For 10 point defects in crystals that contain phosphorus, maximum atomic spin moment and maximum gap near the Fermi level were calculated with PBEsol in SIESTA and are tabulated below. Before these calculations, each structure was relaxed with r2SCAN.

| crystal | crystal structure | defect | max. spin moment of an atom (μB) | max. gap near the Fermi level (eV) |
|---|---|---|---|---|
| MoPO5 | P4/n | P vacancy, cell of 27 atoms | 0.138 | 2.59 |
| K2BaMgP2O8 | P-3m1 | Sn-doped, cell of 42 atoms | 0.540 | 3.54 |
| Al4As3P | P-43m | P vacancy, cell of 31 atoms | 0.129 | 1.21 |
| GaP | zinc blende | V-doped, cell of 54 atoms | 1.794 | 0.51 |
| BPO4 | I-4 | Hg-doped, cell of 48 atoms | 0.175 | 4.50 |
| InP | zinc blende | Hf-doped, cell of 32 atoms | 0.433 | 0.94 |
| Sr3P2O8 | R-3m | 12.5% F | 0.471 | 1.83 |
| ZnSnP2 | I-42d | Mg-doped, cell of 40 atoms | 0.000 | 0.95 |
| MgSnP2S6 | – | Si-doped, sheet, cell of 30 atoms | 0.061 | 1.71 |
| MgSnP2 | I-42d | Sn vacancy, cell of 31 atoms | 0.386 | 0.81 |

Across the table, the maximum atomic spin moment gives little indication of the maximum gap near the Fermi level.